The table lists the band gap, volume per atom and density of 6 crystals of space group Pmn2_1 that contain oxygen, calculated with SCAN in VASP. The mean atomic mass is not a calculated quantity. It follows directly from the chemical formula.

\begin{tabular}{lrrrr}
\hline
crystal & band gap (eV) & volume per atom (Å³) & mean atomic mass (u) & density (g/cm³) \\
\hline
AlHO2 & 7.0 & 7.0 & 15.00 & 3.575 \\
TiSiO4 & 2.0 & 9.1 & 23.32 & 4.269 \\
ZrSiO4 & 3.1 & 10.2 & 30.55 & 4.953 \\
TaVO5 & 1.9 & 12.9 & 44.56 & 5.745 \\
SnSiO4 & 2.8 & 9.8 & 35.13 & 5.931 \\
TaNbO5 & 2.7 & 13.8 & 50.55 & 6.063 \\
\hline
\end{tabular}

The data show a general trend of mean atomic mass rising with volume per atom. For ZrSiO4 and SnSiO4 the trend does not hold: ZrSiO4 has the larger volume per atom (10.2 Å³, 9.8 Å³ for SnSiO4), and its mean atomic mass of 30.55 u is lower than the 35.13 u of SnSiO4. TaNbO5 has the largest volume per atom in the table (13.8 Å³), and AlHO2 has the smallest volume per atom (7.0 Å³).